### The longitudinal speed of sound and formation energy of crystals of space group Cm

Listed below are the longitudinal speed of sound and formation energy of 6 crystals of space group Cm, each of them calculated at the PBEsol level with VASP 6.6.1.

| crystal | longitudinal speed of sound (km/s) | formation energy (eV/atom) |
|---|---|---|
| Al2AsP | 6.7 | -0.4997 |
| Al2InSbP2 | 5.4 | -0.2959 |
| MgSiO3 | 6.3 | -2.5944 |
| Mg6BiAs3 | 4.2 | -0.4904 |
| Ga5Sb4As | 4.2 | -0.1463 |
| Sc2SiSnO7 | 6.8 | -2.8583 |

The formation energy and the longitudinal speed of sound tend to run in opposite directions here: a higher formation energy usually goes together with a lower longitudinal speed of sound. The comparison between Al2AsP and MgSiO3 does not fit this picture. The formation energy of Al2AsP is -0.4997 eV/atom, higher than the -2.5944 eV/atom of MgSiO3, but the longitudinal speed of sound of Al2AsP is higher, at 6.7 km/s compared with 6.3 km/s. The highest formation energy in the table is found for Ga5Sb4As, namely -0.1463 eV/atom, and the lowest for Sc2SiSnO7, namely -2.8583 eV/atom.